Crystals that contain platinum and their volumes per atom

This table gives volumes per atom for 14 crystals that contain platinum. The values are not measured. They were calculated with PBE+D3(BJ), using VASP. The column with the mean atomic mass was not calculated. It is obtained from the formula of each crystal.

```
crystal     structure  volume per atom (Å³)  mean atomic mass (u)
ZrPtP2Br2          Pm                21.777                  84.7
Pt3SnS8         P-3m1                18.651                  80.0
NbPt3Se4S4       P3m1                19.005                  93.5
PtSnSe4          P2/m                22.484                 104.9
PtTe2       CdI2 type                24.080                 150.1
PtSn2Se4S2         Cm                22.882                  90.3
TiPtSe2S2        C2/m                19.491                  77.5
TiPtTe3S           Pm                23.254                 109.6
ZrPtSe2S2        C2/m                20.976                  84.7
ZrPt3Se4S4       P3m1                19.660                  93.4
PtSeS              P1                18.519                 102.0
PtAs2           P-3m1                18.052                 115.0
Pt4SnSe10        C2/m                20.826                 112.6
PtAs2            Pa-3                17.928                 115.0
```

Knowing the mean atomic mass of a crystal in this table does not tell us much about its volume per atom. The largest volume per atom in the table belongs to PtTe2 (24.080 Å³), and the smallest to PtAs2 (Pa-3) (17.928 Å³).